Volume per atom and elastic constant C44 computed for crystals that contain arsenic

We calculated the volume per atom and elastic constant C44 of 6 crystals that contain arsenic with GFN1-xTB, using tblite, and the results are collected in the following table.

| crystal | structure | volume per atom (Å³) | C44 (GPa) |
|---|---|---|---|
| Ga2InAsP2 | I-4m2 | 23.7 | 42 |
| BAs | rock salt | 11.5 | 71 |
| Al3Ga2AsP4 | R3m | 21.9 | 32 |
| Ga2AsP | R3m | 23.2 | 30 |
| Al6GaBAs8 | P3m1 | 20.9 | 23 |
| AlGa4As3P2 | I-4m2 | 22.9 | 42 |

We find no systematic dependence of the elastic constant C44 on the volume per atom among these crystals. Of all entries, Ga2InAsP2 shows the largest volume per atom, 23.7 Å³, and BAs the smallest, 11.5 Å³.